Table of mean nearest-neighbour distance, elastic constant C11, bulk modulus and formation energy for crystals of space group P4/mmm

For 16 crystals of space group P4/mmm, the table shows the mean nearest-neighbour distance, elastic constant C11, bulk modulus and formation energy. These were obtained from SevenNet-l3i5 calculations in SevenNet 0.13.0.

```
crystal     mean nearest-neighbour distance (Å)  C11 (GPa)  bulk modulus (GPa)  formation energy (eV/atom)
BaAl4Si3                                   2.68       48.8               36.34                       -0.16
TlBiSeS                                    2.98       64.6               50.55                       -0.24
Mg4SiGe                                    2.76       88.6               56.45                       -0.19
Ba3Ti2TaO9                                 2.17      278.7              137.87                       -3.05
Sr2CaSn3O9                                 2.21      282.5              145.27                       -2.14
ZrSnPb2O6                                  2.24      246.9              149.55                       -1.88
Mg2ZrHfO6                                  2.21      244.7              160.90                       -2.52
SrNb2PbO6                                  2.21      319.2              161.50                       -2.35
TaNbO4F2                                   1.98      338.7              170.61                       -2.76
Co2NiCu3                                   2.51      295.2              178.50                        0.10
NbV3                                       2.68      230.6              179.88                        0.05
AlNi5As                                    2.41      236.0              181.37                       -0.37
KNaTa2O6                                   2.16      418.1              189.37                       -2.65
NbCo2Ru                                    2.65      306.4              214.47                       -0.15
TaVC2                                      2.18      510.7              318.49                       -0.49
HfV3N4                                     2.06      464.9              376.95                       -1.16
```

Most crystals with a higher elastic constant C11 also have a higher bulk modulus. The rule is not strict. Sr2CaSn3O9 and NbV3 go against this tendency. The elastic constant C11 of Sr2CaSn3O9 is higher, 282.5 GPa against 230.6 GPa. Yet its bulk modulus is lower, 145.27 GPa against 179.88 GPa.

The same holds for SrNb2PbO6 and AlNi5As. The elastic constant C11 of SrNb2PbO6 is 319.2 GPa, and that of AlNi5As is 236.0 GPa. So SrNb2PbO6 has the higher elastic constant C11. But the bulk modulus of SrNb2PbO6 is lower, with 161.50 GPa against 181.37 GPa. The bulk modulus is highest for HfV3N4, with 376.95 GPa. It is lowest for BaAl4Si3, with 36.34 GPa. If only the 3 crystals that contain vanadium are counted, the mean bulk modulus is 291.77 GPa. The other crystals give a mean of 140.98 GPa.